Volumes per atom of crystals that contain carbon: calculated values

For 18 crystals that contain carbon, the volumes per atom were calculated with PET-OMat-S using UPET, and the values are given below. Unlike the other columns, the mean atomic mass follows directly from the formula.

\begin{tabular}{lrr}
\hline
crystal & volume per atom (Å³) & mean atomic mass (u) \\
\hline
BPC2 (P222\_1) & 8.3 & 16.5 \\
VC (WC type) & 9.2 & 31.5 \\
TaV2C3 (P-62c) & 10.0 & 53.1 \\
Nb8CN7 (P-3m1) & 11.0 & 53.3 \\
TaNbSi2C4 (P-42m) & 12.4 & 47.3 \\
PtSi5SnC5 (P3m1) & 12.6 & 42.9 \\
HfNbSi2C4 (P3m1) & 12.9 & 47.0 \\
Si2C (Imm2) & 13.1 & 22.7 \\
LaPt2B2C (I4/mmm) & 13.6 & 93.8 \\
Ta6CN2 (P312) & 13.6 & 125.1 \\
TaMoSiC (R3m) & 13.6 & 79.2 \\
Ti2GaC (P6\_3/mmc) & 13.8 & 44.4 \\
K2La2SiC3O12 (Pm) & 14.7 & 30.6 \\
Lu2CoRhC2 (Pmmm) & 14.9 & 89.3 \\
SiP2C (Pmn2\_1) & 15.1 & 25.5 \\
Si6SnC (Pm) & 18.8 & 37.4 \\
Sr3Hf3Al2C2 (P-4m2) & 22.9 & 87.6 \\
KC (I4\_1/acd) & 26.9 & 25.6 \\
\hline
\end{tabular}

Of all entries, KC has the largest volume per atom, at 26.9 Å³, while BPC2 has the smallest, at 8.3 Å³. In this set, the volume per atom and the mean atomic mass appear to be unrelated. The volume per atom is nearly the same for Ta6CN2 (13.6 Å³) and Ti2GaC (13.8 Å³), but the mean atomic mass differs clearly: 125.1 u against 44.4 u.